The table below lists 7 crystals of space group Cmc2_1 that contain arsenic with their mean nearest-neighbour distance, lattice parameter c and density. All values were calculated with SevenNet-l3i5 in SevenNet 0.13.0.

```
crystal,mean nearest-neighbour distance (Å),c (Å),density (g/cm³)
BaCa2As2,3.0239,7.3026,3.846
Ga2InAs3,2.5216,6.8181,5.161
Al3As2P,2.4111,6.5355,3.223
B3AsP2,1.9807,5.4046,3.777
Si2As2O,1.9744,6.1323,3.662
LaAsO4,1.9127,5.9274,5.977
SiAs2O5,1.7368,5.8458,3.776
```

BaCa2As2 comes out on top in lattice parameter c, at 7.3026 Å, while B3AsP2 sits at the bottom with 5.4046 Å. On the whole, a larger lattice parameter c goes with a larger mean nearest-neighbour distance in this table. Expect some exceptions. An example that breaks the pattern: LaAsO4 (lattice parameter c 5.9274 Å, mean nearest-neighbour distance 1.9127 Å) and B3AsP2 (lattice parameter c 5.4046 Å, mean nearest-neighbour distance 1.9807 Å). Although the lattice parameter c of LaAsO4 is larger, its mean nearest-neighbour distance is smaller. Averaged over the 3 crystals that contain oxygen, the lattice parameter c is 5.9685 Å, compared with 6.5152 Å for the rest.